This table summarizes band gaps of 7 crystals with the cubic perovskite structure that contain oxygen, as computed at the revPBE level with FLEUR MaX-R8.1. All structures had previously been relaxed at the PBEsol level. Mean atomic mass is derived from composition, not from the calculations.

```
crystal,mean atomic mass (u),band gap (eV)
TiBiO3,60.97,0.000
SrZrO3,45.37,3.420
RuBiO3,71.61,0.000
KNbO3,36.00,1.604
SnPbO3,74.78,1.542
BaZrO3,55.31,3.283
PbTiO3,60.61,1.631
```

Crystals with a larger band gap tend to have a lower mean atomic mass. For BaZrO3 and KNbO3, the trend is reversed: 3.283 eV against 1.604 eV in band gap, but 55.31 u against 36.00 u in mean atomic mass, so the mean atomic mass of BaZrO3 is higher.